### Density, minimum direct gap and lattice parameter a for a set of crystals of space group R3 that contain sulfur

This table contains 8 crystals of space group R3 that contain sulfur. Their density, minimum direct gap and lattice parameter a were computed with PBE in VASP 6.6.1.

\begin{tabular}{lrrr}
\hline
crystal & density (g/cm³) & minimum direct gap (eV) & a (Å) \\
\hline
Sc2GaInS6 & 3.669 & 1.0 & 6.471 \\
TiAg2WS6 & 5.347 & 0.7 & 6.362 \\
Li2HfWS6 & 4.824 & 0.8 & 6.359 \\
ZrAg2WS6 & 5.437 & 0.6 & 6.465 \\
GaIn2BiS6 & 5.040 & 1.5 & 6.662 \\
HfAg2WS6 & 6.223 & 0.6 & 6.447 \\
LuAl2GaS6 & 4.192 & 1.8 & 6.301 \\
NbAlCd2S6 & 4.103 & 1.1 & 6.393 \\
\hline
\end{tabular}

Crystals with a higher density tend to have a smaller minimum direct gap. The tendency is not followed by GaIn2BiS6 and Sc2GaInS6. Although the density of GaIn2BiS6 is higher (5.040 g/cm³ against 3.669 g/cm³), its minimum direct gap is larger than that of Sc2GaInS6 (1.5 eV against 1.0 eV). For the 4 crystals that contain tungsten, the mean minimum direct gap amounts to 0.7 eV. For all others it is 1.4 eV.